**Table of mean nearest-neighbour distance, ionisation energy, surface energy and minimum direct gap for films with (11-20) faces that contain phosphorus**

The table lists the mean nearest-neighbour distance, ionisation energy, surface energy and minimum direct gap of 21 films with (11-20) faces that contain phosphorus, which we calculate with PBEsol in the unnamed plane-wave code.

```
crystal             crystal structure    film  mean nearest-neighbour distance (Å)  ionisation energy (eV)  surface energy (J/m²)  minimum direct gap (eV)
Ga2PN(11-20)                     P3m1   5.3 Å                                2.003                    5.42                   0.69                    1.269
AlB2AsP2(11-20)                  P3m1   6.7 Å                                2.031                    5.03                   0.84                    0.520
Al3GaP2N2(11-20)                 P3m1   5.2 Å                                2.032                    5.45                   0.83                    1.452
InBP2(11-20)                      R3m   3.6 Å                                2.036                    5.40                   0.25                    1.186
Ga5AsP4(11-20)                    R3m   3.9 Å                                2.299                    5.51                   0.66                    1.933
In3P2N(11-20)                    P3m1   7.9 Å                                2.314                    5.25                   0.53                    0.816
Al2GaInP4(11-20)                  R3m   3.9 Å                                2.319                    5.79                   0.70                    2.093
In3AsPN(11-20)                   P3m1   8.0 Å                                2.338                    5.15                   0.43                    0.649
GaInP2(11-20)                    P3m1   8.0 Å                                2.378                    5.44                   0.62                    1.770
AlGaSbP(11-20)                    R3m   4.2 Å                                2.381                    5.42                   0.49                    1.758
AlInP2(11-20)                    P3m1   6.0 Å                                2.386                    5.61                   0.77                    1.350
CaCuP(11-20)                 P6_3/mmc   4.0 Å                                2.394                    3.84                   1.21                    1.036
Al2In3As2P3(11-20)                R3m   6.1 Å                                2.445                    5.34                   0.71                    0.567
SrCaCu2P2(11-20)                P-3m1   8.0 Å                                2.458                    3.46                   1.12                    0.712
InHgPSe(11-20)                    R3m  10.5 Å                                2.519                    5.30                   0.43                    0.769
Mg3P2(11-20)                    P-3m1  12.4 Å                                2.554                    4.31                   0.95                    0.924
In2AsP(11-20)                     R3m  10.6 Å                                2.563                    5.02                   0.60                    0.860
In5Sb2P3(11-20)                   R3m   6.5 Å                                2.618                    4.97                   0.53                    0.502
CsCd4P3(11-20)                   R-3m   4.3 Å                                2.620                    3.37                   0.41                    1.132
In5Sb2AsP2(11-20)                 R3m   6.5 Å                                2.622                    4.91                   0.51                    0.528
Cs4CdAsP(11-20)                   R3m  12.4 Å                                3.024                    2.32                   0.21                    0.585
```

Al2GaInP4(11-20) has the highest ionisation energy in the table, 5.79 eV, and Cs4CdAsP(11-20) has the lowest ionisation energy, 2.32 eV. We see ionisation energy and minimum direct gap move together in most rows: a crystal with a higher ionisation energy usually has a larger minimum direct gap.

Al2In3As2P3(11-20) and CsCd4P3(11-20) go against this tendency: Al2In3As2P3(11-20) has the higher ionisation energy (5.34 eV against 3.37 eV), yet its minimum direct gap is smaller, 0.567 eV against 1.132 eV. We find nearly the same ionisation energy for Ga2PN(11-20) and Ga5AsP4(11-20), 5.42 eV and 5.51 eV, while their values of minimum direct gap, 1.269 eV and 1.933 eV, differ clearly. The 6 crystals that contain gallium have a mean ionisation energy of 5.50 eV, the others one of 4.62 eV.